A table of density and volume per atom for crystals that contain beryllium

For this table we took 10 crystals that contain beryllium and ran PBE calculations in the unnamed plane-wave code to get their density and volume per atom. We did not compute the mean atomic mass. We just read it off the chemical formula.

| crystal | mean atomic mass (u) | density (g/cm³) | volume per atom (Å³) |
|---|---|---|---|
| HfBeP2 (P6/mmm) | 62 | 6.28 | 16.50 |
| Be4Se3 (I4/mmm) | 39 | 4.57 | 14.18 |
| BeCd2S3 (P3m1) | 55 | 4.15 | 22.00 |
| Be3Te2O (P4mm) | 50 | 4.03 | 20.50 |
| Be4Se3 (P-4m2) | 39 | 3.91 | 16.55 |
| Be2Se (P-4m2) | 32 | 3.56 | 15.07 |
| Rb3LuBe2 (P6/mmm) | 75 | 3.26 | 38.19 |
| Be2F (P-42_1m) | 12 | 1.75 | 11.69 |
| KBeBr (P4/nmm) | 43 | 1.49 | 47.72 |
| NaBeH2 (R-3m) | 9 | 1.14 | 12.36 |

Of all the crystals, KBeBr had the largest volume per atom, 47.72 Å³, and Be2F had the smallest volume per atom, 11.69 Å³. As a tendency rather than a strict rule, the crystals with the larger volumes per atom also had the higher mean atomic masses. One exception was KBeBr against HfBeP2. KBeBr had the larger volume per atom (47.72 Å³ against 16.50 Å³), yet its mean atomic mass was lower, 43 u against 62 u.